Table contents: density of states near the Fermi level, density and mean nearest-neighbour distance of 8 crystals that contain palladium, from LDA calculations performed with Quantum ESPRESSO. The mean atomic mass is not a calculated quantity. It follows directly from the chemical formula.

```
crystal     structure  DOS within 0.2 eV of the Fermi level (states/eV per atom)  density (g/cm³)  mean nearest-neighbour distance (Å)  mean atomic mass (u)
NbPd3          I4/mmm                                                       0.46           11.686                                2.721                103.04
CaPd5          P6/mmm                                                       0.83            9.303                                2.683                 95.36
CaPd2     cubic Laves                                                       0.58            7.906                                2.811                 84.31
PdSi             Pnma                                                       0.27            7.829                                2.412                 67.25
ScAlPd2       Heusler                                                       0.47            7.781                                2.702                 71.19
PdTeS            P3m1                                                       0.42            7.596                                2.522                 88.69
Pd3PbTe4         Pmmm                                                       0.34            7.493                                2.641                129.61
CaPd2P2        I4/mmm                                                       0.35            6.587                                2.447                 62.97
```

In most cases the density of states near the Fermi level is higher where the mean nearest-neighbour distance is larger. Compared with CaPd5, NbPd3 has a larger mean nearest-neighbour distance (2.721 Å against 2.683 Å), while its density of states near the Fermi level is lower (0.46 states/eV per atom against 0.83 states/eV per atom). Among the listed crystals, mean nearest-neighbour distance is largest for CaPd2 (2.811 Å) and smallest for PdSi (2.412 Å).

LDA typically gives volumes slightly smaller than measured, and hence densities slightly too high.